The table below gives the ionisation energy and minimum direct gap of 12 films that contain lutetium. All values come from PBE calculations carried out in Quantum ESPRESSO.

| crystal | crystal structure | film | ionisation energy (eV) | minimum direct gap (eV) |
|---|---|---|---|---|
| LuNbO4(001) | P2/c | 10.5 Å | 7.34 | 3.3 |
| LuScO3(001) | – | 12 Å, O at the surface | 6.07 | 4.0 |
| Lu2Sc2SO5(001) | – | 12 Å, S at the surface | 5.84 | 1.7 |
| LuAlO3(11-20) | R3c | 10.5 Å | 6.29 | 3.8 |
| LuYO3(11-20) | P3m1 | 3.6 Å | 4.73 | 3.1 |
| La2LuYO6(11-20) | P3m1 | 5.7 Å | 3.91 | 2.6 |
| Lu2Sc3N5(010) | Immm | 6.9 Å | 3.38 | 0.3 |
| Lu2Sc4Al3N9(10-10) | – | 8 Å, Lu at the surface | 3.41 | 0.5 |
| Lu2O3(0001) | P-3m1 | 11.5 Å | 6.61 | 4.0 |
| LuN(001) | rock salt | 14.3 Å | 3.32 | 0.3 |
| LaLuO3(001) | Pnma | 8.7 Å | 5.20 | 3.3 |
| LaLu2ScO6(11-20) | – | 8 Å, Sc at the surface | 4.92 | 2.9 |

Among these crystals, LuNbO4(001) has the highest ionisation energy, 7.34 eV, and LuN(001) the lowest, 3.32 eV. The table shows a general tendency for the minimum direct gap to rise as the ionisation energy rises. Compare LuNbO4(001) with LuScO3(001). The ionisation energy of LuNbO4(001) is higher (7.34 eV against 6.07 eV), while its minimum direct gap is smaller (3.3 eV against 4.0 eV). The mean ionisation energy is 5.66 eV among the 9 crystals that contain oxygen and 3.37 eV among the others.